Table entries give the density, formation energy and minimum optical phonon frequency for 14 crystals that contain aluminium. These values come from PET-OMat-S+D3(BJ) calculations carried out in UPET 0.3.1.

\begin{tabular}{lrrr}
\hline
crystal & density (g/cm³) & formation energy (eV/atom) & min. optical phonon at Γ (cm⁻¹) \\
\hline
Ta3Al3N8 (Pm) & 6.623 & -1.0656 & 38 \\
AlGa4InSb6 (R3) & 5.334 & -0.0616 & 34 \\
AlIn4As5 (I-4m2) & 5.237 & -0.2049 & 42 \\
AlGa2BN4 (P-42m) & 5.024 & -0.8323 & 192 \\
Sc3Al3InN7 (I4mm) & 4.919 & -1.3751 & -59 \\
Al2InBAs4 (Pm) & 4.637 & -0.1131 & 59 \\
Al3B2SbAs4 (Cm) & 4.342 & 0.0746 & 32 \\
Al2Ga4As3P3 (P3m1) & 4.183 & -0.3823 & 41 \\
Al2TeSe (P-6m2) & 3.933 & -0.4361 & 20 \\
Al4Sb3P (P-43m) & 3.928 & -0.1469 & 63 \\
Al3In2AsP4 (R3m) & 3.718 & -0.3749 & 41 \\
Al8Se5S3 (Pm) & 3.128 & -0.7441 & 23 \\
Al2AsP (Pmn2\_1) & 3.094 & -0.4910 & 83 \\
LiAl5S8 (F-43m) & 2.699 & -1.2622 & 118 \\
\hline
\end{tabular}

- The density ranges from 2.699 g/cm³ for LiAl5S8 to 6.623 g/cm³ for Ta3Al3N8.
- In this table, the density and the minimum optical phonon frequency show no clear relation.
- A mean density of 5.522 g/cm³ is found for the 3 crystals that contain nitrogen. The rest of the table gives a mean of 4.021 g/cm³.

Imaginary phonon frequencies appear in the table with a minus sign. A structure with such a mode is not stable in its present form.